Electron affinity, band gap and ionisation energy of films that contain oxygen

revTPSS calculations in VASP give the electron affinity, band gap and ionisation energy of the 9 films that contain oxygen listed here. The structures were relaxed beforehand with PBEsol.

| crystal | crystal structure | film | electron affinity (eV) | band gap (eV) | ionisation energy (eV) |
|---|---|---|---|---|---|
| Ba2Mn2Se2OF2(100) | I4/mmm | 4.2 Å | 3.30 | 0.813 | 4.11 |
| ZnSn2O5(001) | Cmcm | 15.4 Å | 5.51 | 0.935 | 6.45 |
| CaSb2O6(11-20) | P-31m | 7.9 Å | 5.25 | 1.937 | 7.18 |
| GeO2(001) | rutile | 5.8 Å | 5.77 | 2.483 | 8.26 |
| Y2O3(11-20) | P-3m1 | 7.3 Å | 1.34 | 2.947 | 4.28 |
| Mg2SnO4(010) | Pbam | 14.7 Å | 3.54 | 3.170 | 6.71 |
| LiNbO3(11-20) | R3c | 10.3 Å | 3.74 | 3.186 | 6.93 |
| SiO2(0001) | P3_121 | 9.1 Å | 4.45 | 3.958 | 8.40 |
| LiAlO2(001) | P4_12_12 | 6.3 Å | 2.30 | 4.048 | 6.35 |

Crystals with a higher ionisation energy mostly have a larger electron affinity as well. LiNbO3(11-20) and ZnSn2O5(001) run against this: LiNbO3(11-20) has the higher ionisation energy (6.93 eV against 6.45 eV), yet its electron affinity is smaller (3.74 eV against 5.51 eV). ZnSn2O5(001) and LiAlO2(001) have nearly the same ionisation energy, 6.45 eV and 6.35 eV, but clearly different electron affinities, 5.51 eV and 2.30 eV. At 5.77 eV, the electron affinity of GeO2(001) is the largest in the table. At 1.34 eV, that of Y2O3(11-20) is the smallest.